**The Fermi velocity, minimum optical phonon frequency, volume per atom and formation energy of crystals that contain copper as calculated**

The Fermi velocity, minimum optical phonon frequency, volume per atom and formation energy shown in the table for 17 crystals that contain copper are not measured but computed, using PBE as implemented in the unnamed plane-wave code.

```
crystal   structure  mean Fermi velocity (×10⁵ m/s)  min. optical phonon at Γ (cm⁻¹)  volume per atom (Å³)  formation energy (eV/atom)
NiCu         P4/mmm                           2.696                              188                11.342                      0.0517
AlNiCu2       F-43m                           7.938                              164                12.091                     −0.2673
NiCu2        I4/mmm                           4.402                              154                11.524                      0.0190
NiCu2Ag       F-43m                           5.705                              150                13.176                      0.1720
Ti2CuAg        P4mm                           3.761                              144                15.831                     −0.0839
InNiCu2       F-43m                           8.011                              138                13.911                      0.0026
NiCu2Sn       F-43m                           8.387                              135                13.979                     −0.0302
Zn2NiCu        Pmmm                           6.561                              127                12.548                     −0.1602
NiCuAgSn      F-43m                           7.994                              121                15.444                      0.0156
HfAlCu2        P4mm                           4.610                              118                15.195                     −0.1986
CoCu        WC type                           3.259                              115                11.500                      0.1479
CuBiO2         P4mm                           4.989                              108                15.137                     −0.6792
Al2CuAg        P2/m                           9.066                               96                15.395                     −0.0521
CuAuSn2       P-3m1                          11.184                               76                21.465                     −0.1181
CuAuSnBi       P3m1                           7.928                               67                22.992                     −0.0430
FeCuSeO        P3m1                           2.185                               65                15.701                     −0.3954
CuSnPF       P4/mmm                          11.506                              −44                17.870                     −0.6622
```

The two ends of the table in minimum optical phonon frequency are NiCu, with 188 cm⁻¹, and CuSnPF, with −44 cm⁻¹, the former having the highest minimum optical phonon frequency and the latter the lowest minimum optical phonon frequency. A general trend links the two properties, in that a higher minimum optical phonon frequency usually comes with a smaller volume per atom. Ti2CuAg and CoCu run against this tendency. Ti2CuAg has the higher minimum optical phonon frequency (144 cm⁻¹ against 115 cm⁻¹), while its volume per atom of 15.831 Å³ is larger than the 11.500 Å³ of CoCu. The same reversal appears when NiCuAgSn is compared with CuBiO2. The minimum optical phonon frequency of NiCuAgSn, 121 cm⁻¹, is higher than that of CuBiO2, 108 cm⁻¹, whereas the volume per atom of NiCuAgSn is larger, at 15.444 Å³ against 15.137 Å³. If we separate out the 8 crystals that contain nickel, their mean minimum optical phonon frequency is 147 cm⁻¹, while the others average 83 cm⁻¹. The densities from PBE should be read with this in mind: the method usually gives slightly larger volumes than measured, and hence slightly lower densities. Where a frequency in the table is negative, it should be read as an imaginary frequency. Such a mode tells us that the structure, as given here, is not stable.